Values of volume per atom, density, band gap and formation energy for 8 crystals that contain oxygen follow. They were calculated with RPBE in SIESTA.

```
crystal     structure  volume per atom (Å³)  density (g/cm³)  band gap (eV)  formation energy (eV/atom)
HfSnO4          P-4m2                  12.1            8.247          1.475                      -2.292
KHf2BiO6         Amm2                  14.8            7.840          3.205                      -2.569
LaFeBiO        P4/nmm                  22.7            7.687          0.000                      -1.382
WO3            P4/nmm                  14.7            6.528          0.512                      -2.078
LiLaZrHfO6        I-4                  13.8            6.171          3.547                      -3.089
GaInCu2O4       P-3m1                  13.4            5.811          0.210                      -1.113
Nb2O5          I4/mmm                  19.5            3.240          0.936                      -2.487
Si3GeO8            P3                  16.5            2.386          4.428                      -2.257
```

As the formation energy rises, the band gap mostly falls. The trend does not hold for Si3GeO8 and KHf2BiO6. Si3GeO8 has the higher formation energy, -2.257 eV/atom against -2.569 eV/atom, but its band gap is larger, 4.428 eV against 3.205 eV. Averaged over the 3 crystals that contain hafnium, the band gap is 2.742 eV. Over the others it is 1.217 eV. As is usual for RPBE, the calculated band gaps fall short of measured ones.